This memo covers 10 films that contain bromine. Their mean nearest-neighbour distance and surface energy were calculated with UPET 0.3.1 using PET-MAD-S 1.6+D3(BJ), and the results are tabulated below.

```
crystal          crystal structure    film  mean nearest-neighbour distance (Å)  surface energy (J/m²)
CuAgBrCl(11-20)               P3m1   4.0 Å                                 2.32                  0.234
KBrO3(11-20)                   R3m  11.9 Å                                 1.88                  0.281
LiBr(10-10)               wurtzite  14.3 Å                                 2.46                  0.284
RbInBr4(010)                P2_1/c   7.2 Å                                 2.69                  0.102
K5Br2Cl3(11-20)               R-3m   9.0 Å                                 3.08                  0.360
NaBr(110)                rock salt  16.7 Å                                 2.90                  0.427
Ag3BrCl2(100)                 Immm   4.0 Å                                 2.50                  0.335
Cs2SnBr6(111)                Fm-3m  12.5 Å                                 2.88                  0.155
Ag2IBr(11-20)                  R3m   4.5 Å                                 2.67                  0.205
CsGeBr2Cl(010)                  Cm   4.0 Å                                 2.66                  0.190
```

The surface energy ranges from 0.102 J/m² for RbInBr4(010) to 0.427 J/m² for NaBr(110). For this set of crystals, knowing the mean nearest-neighbour distance gives little guide to the surface energy. NaBr(110) and Cs2SnBr6(111) have nearly the same mean nearest-neighbour distance (2.90 Å and 2.88 Å) but clearly different surface energies (0.427 J/m² and 0.155 J/m²).